## Calculated volume per atom and density for crystals of space group C2/m that contain phosphorus

In this exercise we look at 12 crystals of space group C2/m that contain phosphorus. Their volume per atom and density were calculated with SevenNet-l3i5, using SevenNet, and are listed in the table. Only the formula is needed for the mean atomic mass, so it does not depend on the calculations.

| crystal | mean atomic mass (u) | volume per atom (Å³) | density (g/cm³) |
|---|---|---|---|
| Au2P3 | 97.4 | 19.635 | 8.2 |
| CdAuP3 | 80.5 | 20.597 | 6.5 |
| TaPO | 76.0 | 19.230 | 6.6 |
| Ni2AsP | 55.8 | 13.392 | 6.9 |
| MoP2 | 52.6 | 14.860 | 5.9 |
| CrAsP | 52.6 | 14.120 | 6.2 |
| K4CuAgP2 | 48.7 | 27.884 | 2.9 |
| Ca4TaPS8 | 44.9 | 22.526 | 3.3 |
| Ca4NbPS8 | 38.6 | 22.571 | 2.8 |
| Sc4PClO4 | 31.0 | 16.546 | 3.1 |
| Cu2P2O7 | 27.4 | 11.603 | 3.9 |
| Li2P3 | 21.4 | 19.025 | 1.9 |

Looking at the density column, the highest value belongs to Au2P3 (8.2 g/cm³) and the lowest to Li2P3 (1.9 g/cm³). A higher density mostly goes with a higher mean atomic mass in this table.

Compare Cu2P2O7 with K4CuAgP2. The density of Cu2P2O7 is higher (3.9 g/cm³ against 2.9 g/cm³), while its mean atomic mass is lower (27.4 u against 48.7 u). For K4CuAgP2, the mean atomic mass is higher than for Cu2P2O7, yet the density is lower. This comes from the room each atom takes up, 27.884 Å³ against 11.603 Å³. With density equal to mean atomic mass over volume per atom, the volume wins.